## Calculated surface energy and work function for films that contain gold

For 15 films that contain gold, the surface energy and work function were calculated with PBEsol in Quantum ESPRESSO. The results are listed in the table below.

```
crystal	crystal structure	film	surface energy (J/m²)	work function (eV)
AuRhPb4(100)	I422	10.4 Å	0.53	3.88
BaAu2(11-20)	P6/mmm	9.6 Å	0.74	3.24
InAg2Au(11-20)	P3m1	6.0 Å	0.77	4.33
LaAu(010)	Cmcm	22.7 Å	0.81	2.78
Li2Mg3Au(10-10)	P-3m1	12.0 Å	0.90	3.26
Au3Bi(100)	Pmmn	4.6 Å	0.91	5.12
AgAu4(001)	C2/m	6.1 Å	1.21	5.09
Ag3Au(11-20)	R-3m	5.8 Å	1.23	4.51
AgAu3(010)	C2/m	4.3 Å	1.29	5.09
Au8Pt(001)	I4/mmm	8.1 Å	1.33	5.25
AuPd3(111)	Cu3Au type	11.3 Å	1.57	5.43
ScAuGe(10-10)	P6_3mc	11.2 Å	1.66	4.85
AuPt(110)	P4/mmm	9.9 Å	1.73	5.69
Zr2AuIrSn2(11-20)	R3m	6.8 Å	1.85	4.31
TiAu2(001)	I4/mmm	12.7 Å	1.98	5.24
```

As a rule, a larger work function goes with a higher surface energy, though not in every case. Au3Bi(100) and Zr2AuIrSn2(11-20) run against this tendency. Although the work function of Au3Bi(100) is larger, 5.12 eV as against 4.31 eV, its surface energy (0.91 J/m²) is lower than that of Zr2AuIrSn2(11-20) (1.85 J/m²). Another exception is AuRhPb4(100). Its work function of 3.88 eV is larger than the 2.78 eV of LaAu(010), yet its surface energy, 0.53 J/m², is lower than that of LaAu(010) (0.81 J/m²). With work functions of 4.33 eV and 4.31 eV, InAg2Au(11-20) and Zr2AuIrSn2(11-20) are almost equal in work function. Their surface energies, 0.77 J/m² and 1.85 J/m², are not.